## Point defects in crystals that contain gallium, computed maximum shift of a host atom and maximum atomic spin moment

The table lists the maximum shift of a host atom and maximum atomic spin moment of 11 point defects in crystals that contain gallium, calculated with PBE in GPAW.

```json
[
  {"crystal": "CsGaS2", "crystal structure": "C2/c", "defect": "Cs interstitial, cell of 33 atoms", "max. shift of a host atom (Å)": 1.575, "max. spin moment of an atom (μB)": 0.201},
  {"crystal": "Al3Ga3SbAs5", "crystal structure": "Cm", "defect": "Sb-on-Al antisite (site 2 of 3), cell of 24 atoms", "max. shift of a host atom (Å)": 0.992, "max. spin moment of an atom (μB)": 0.015},
  {"crystal": "AlGaS3", "crystal structure": "C2/m", "defect": "S-on-Al antisite, cell of 30 atoms", "max. shift of a host atom (Å)": 0.363, "max. spin moment of an atom (μB)": 0.223},
  {"crystal": "GaS", "crystal structure": "–", "defect": "Ga-on-S antisite, sheet, cell of 36 atoms", "max. shift of a host atom (Å)": 0.241, "max. spin moment of an atom (μB)": 0.127},
  {"crystal": "LiGaS2", "crystal structure": "R3m", "defect": "Li vacancy, cell of 27 atoms", "max. shift of a host atom (Å)": 0.216, "max. spin moment of an atom (μB)": 0.140},
  {"crystal": "MnGa4", "crystal structure": "Im-3m", "defect": "Ga interstitial, cell of 31 atoms", "max. shift of a host atom (Å)": 0.202, "max. spin moment of an atom (μB)": 1.571},
  {"crystal": "GaBAs2", "crystal structure": "R3m", "defect": "Ga-on-As antisite (next to 1 B), cell of 28 atoms", "max. shift of a host atom (Å)": 0.180, "max. spin moment of an atom (μB)": 0.009},
  {"crystal": "Ga2TeSe", "crystal structure": "–", "defect": "Ga-on-Se antisite, sheet, cell of 36 atoms", "max. shift of a host atom (Å)": 0.164, "max. spin moment of an atom (μB)": 0.105},
  {"crystal": "MnGa2S4", "crystal structure": "I-4", "defect": "Ga vacancy (site 1 of 2), cell of 34 atoms", "max. shift of a host atom (Å)": 0.134, "max. spin moment of an atom (μB)": 4.111},
  {"crystal": "VGaC2", "crystal structure": "R3m", "defect": "C vacancy (next to 1 Ga and 3 V), cell of 27 atoms", "max. shift of a host atom (Å)": 0.082, "max. spin moment of an atom (μB)": 0.385},
  {"crystal": "GaTe", "crystal structure": "–", "defect": "Ga-on-Te antisite, sheet, cell of 36 atoms", "max. shift of a host atom (Å)": 0.080, "max. spin moment of an atom (μB)": 0.103}
]
```

In this set, the maximum shift of a host atom is no guide to the maximum atomic spin moment.